For 12 crystals that contain arsenic, we calculated the mean nearest-neighbour distance, minimum optical phonon frequency and effective hole mass with PBEsol in VASP, and the results are gathered in the table below.

| crystal | mean nearest-neighbour distance (Å) | min. optical phonon at Γ (cm⁻¹) | hole mass (mₑ) |
|---|---|---|---|
| Al2InSb2As (I-4m2) | 2.614 | 44.81 | 0.09 |
| AlInAs2 (P3m1) | 2.511 | 51.21 | 0.13 |
| ScNiAs (half-Heusler) | 2.494 | 216.46 | 0.31 |
| Al3In2As5 (R3m) | 2.489 | 34.29 | 0.13 |
| AlGa4InAs6 (Cm) | 2.462 | 54.67 | 0.08 |
| AlIn2As2P (Cm) | 2.460 | 58.38 | 0.12 |
| AlAs (wurtzite) | 2.457 | 67.03 | 0.28 |
| Al4SbAs2P (P-42m) | 2.452 | 79.63 | 0.22 |
| Ga2InAsP2 (I-4m2) | 2.418 | 70.04 | 0.13 |
| Ga5As3P2 (Cm) | 2.392 | 70.00 | 0.13 |
| B2SbAs (R3m) | 2.116 | 110.07 | 0.22 |
| SrAs2O6 (P-31m) | 1.927 | 127.36 | 3.31 |

The highest minimum optical phonon frequency in the table belongs to ScNiAs (216.46 cm⁻¹). The lowest minimum optical phonon frequency belongs to Al3In2As5 (34.29 cm⁻¹). Crystals with a higher minimum optical phonon frequency mostly have a larger effective hole mass as well, although this is a tendency rather than a strict rule. Compare AlGa4InAs6 with Al3In2As5. Although the minimum optical phonon frequency of AlGa4InAs6 (54.67 cm⁻¹) is higher than that of Al3In2As5 (34.29 cm⁻¹), the effective hole mass of AlGa4InAs6 (0.08 mₑ) is smaller than that of Al3In2As5 (0.13 mₑ).